## Computed density of states near the Fermi level and maximum atomic spin moment for a set of point defects in crystals that contain iridium

The following table gives calculated values for the density of states near the Fermi level and maximum atomic spin moment of 6 point defects in crystals that contain iridium. The calculations were carried out in CP2K 2026.2 with PBE. Before these calculations were made, the structures were relaxed with PBEsol.

\begin{tabular}{lrrrr}
\hline
crystal & crystal structure & defect & DOS within 0.4 eV of the Fermi level (states/eV per atom) & max. spin moment of an atom (μB) \\
\hline
La2Mn3Ir3Ge4 & P2/m & 25\% In & 0.627 & 3.3 \\
IrO2 & P4\_2/mnm & Cr-doped, cell of 24 atoms & 0.441 & 2.5 \\
RhIrO4 & Cmmm & V-doped, cell of 24 atoms & 0.473 & 0.8 \\
Na2IrO3 & C2/m & Na vacancy (site 3 of 3), cell of 35 atoms & 0.448 & 0.7 \\
Al3CoNiIr & P4mm & 16.7\% Ge & 0.378 & 0.6 \\
Al4CoCu2Ir & P4mm & 25\% Ge & 0.382 & 0.5 \\
\hline
\end{tabular}

The table suggests a connection between maximum atomic spin moment and density of states near the Fermi level. Crystals with a larger maximum atomic spin moment usually show a higher density of states near the Fermi level as well. Not every crystal fits this picture. For Cr-doped IrO2 the maximum atomic spin moment is 2.5 μB, which is larger than the 0.8 μB of V-doped RhIrO4, but for V-doped RhIrO4 the density of states near the Fermi level is 0.473 states/eV per atom, and that of Cr-doped IrO2, 0.441 states/eV per atom, is lower. Of the crystals in the table, La2Mn3Ir3Ge4 with 25% In has the largest maximum atomic spin moment, 3.3 μB, and Al4CoCu2Ir with 25% Ge has the smallest, 0.5 μB.